## Films with (001) faces compared by mean nearest-neighbour distance and surface energy

For 11 films with (001) faces, the table gives mean nearest-neighbour distance and surface energy as calculated with PET-OMAD-S in UPET.

\begin{tabular}{lrrrr}
\hline
crystal & crystal structure & film & mean nearest-neighbour distance (Å) & surface energy (J/m²) \\
\hline
Ru(001) & fcc & 15.1 Å & 2.58 & 3.24 \\
Al2Cu(001) & C2/m & 13.5 Å & 2.57 & 0.84 \\
ZnWO4(001) & P2/c & 5.0 Å & 1.80 & 0.69 \\
HfC(001) & rock salt & 13.8 Å & 2.26 & 1.91 \\
RhGe(001) & P2\_13 & 4.8 Å & 2.46 & 1.23 \\
TaSi2(001) & I4/mmm & 12.2 Å & 2.60 & 2.14 \\
VO2(001) & P4\_2/mnm & 4.1 Å & 1.80 & 1.66 \\
Hf5Te4(001) & I4/m & 5.7 Å & 2.85 & 1.14 \\
AuSn4(001) & Ccce & 10.0 Å & 2.76 & 0.57 \\
ZrSiO4(001) & I4\_1/a & 7.8 Å & 1.73 & 1.05 \\
AlCo(001) & P2\_13 & 9.1 Å & 2.36 & 2.30 \\
\hline
\end{tabular}

Here, knowing the surface energy of a crystal says little about its mean nearest-neighbour distance. Hf5Te4(001) shows the largest mean nearest-neighbour distance here (2.85 Å), ZrSiO4(001) the smallest (1.73 Å).